Calculations with PBEsol in VASP 6.6.1 provide the density of states near the Fermi level, surface energy and work function of 14 films with (010) faces, which are set out in the table below.

| crystal | crystal structure | film | DOS within 0.2 eV of the Fermi level (states/eV per atom) | surface energy (J/m²) | work function (eV) |
|---|---|---|---|---|---|
| ZrHf2Ti2N5(010) | Imm2 | 6.6 Å | 0.392 | 1.55 | 2.4 |
| Hf2Ti2NbN5(010) | Imm2 | 4.4 Å | 0.544 | 1.61 | 2.8 |
| Li2CuO2(010) | Immm | 7.4 Å | 0.652 | 0.68 | 3.2 |
| HfTa2C3(010) | Immm | 6.7 Å | 0.212 | 1.81 | 3.4 |
| ZrTaC2(010) | C2/m | 8.0 Å | 0.359 | 3.51 | 3.7 |
| ZrTe(010) | Pnma | 5.6 Å | 0.942 | 1.12 | 3.8 |
| MnCrAs2(010) | Pmc2_1 | 18.2 Å | 0.645 | 2.29 | 3.9 |
| TiMo3CN(010) | Imm2 | 4.2 Å | 0.655 | 2.16 | 4.2 |
| InAu3BiSb(010) | P2_1/m | 4.1 Å | 0.430 | 0.51 | 4.4 |
| AlGa(010) | Cm | 4.5 Å | 0.503 | 0.93 | 4.4 |
| W3MoSi8(010) | Immm | 7.8 Å | 0.536 | 2.71 | 4.5 |
| WMo(010) | Pmm2 | 6.7 Å | 0.862 | 3.41 | 4.9 |
| CoB(010) | Cmcm | 10.7 Å | 0.527 | 2.90 | 5.2 |
| MgCu2O3(010) | Pmmn | 14.0 Å | 0.520 | 1.45 | 5.6 |

Within this set, ZrTe(010) has the highest density of states near the Fermi level, at 0.942 states/eV per atom, whereas HfTa2C3(010) has the lowest density of states near the Fermi level, at 0.212 states/eV per atom. No clear relation between the density of states near the Fermi level and the work function emerges from these results.

Taken as a group, the 3 crystals that contain hafnium show a mean density of states near the Fermi level of 0.383 states/eV per atom, compared with 0.603 states/eV per atom for the others. Although the density of states near the Fermi level of Hf2Ti2NbN5(010) (0.544 states/eV per atom) is almost identical to that of W3MoSi8(010) (0.536 states/eV per atom), the two differ markedly in work function, with 2.8 eV against 4.5 eV.